We calculated the formation energy and density of states near the Fermi level of 13 crystals of space group P6_3mc with PBE in VASP 6.6.1, and the table collects the results.

| crystal | formation energy (eV/atom) | DOS within 0.2 eV of the Fermi level (states/eV per atom) |
|---|---|---|
| HfCrAlC | −0.3843 | 0.48 |
| TiTaC2 | −0.2683 | 0.49 |
| LuPdGe | −0.8711 | 0.69 |
| TiAlWC | −0.4952 | 0.44 |
| TiCrAlC | −0.4822 | 0.58 |
| IrBC | 0.3154 | 0.43 |
| LaNbInC | −0.2934 | 0.74 |
| ScCdGe | −0.3227 | 0.41 |
| ReBC | 0.2027 | 0.25 |
| Ge3Pb | 0.1933 | 0.18 |
| TaCuS2 | −0.7655 | 0.04 |
| ZrAlWC | −0.4133 | 0.47 |
| GaCuBiI | 0.1805 | 0.53 |

The formation energy ranges from −0.8711 eV/atom for LuPdGe to 0.3154 eV/atom for IrBC. Knowing the formation energy of a crystal in this table says little about its density of states near the Fermi level.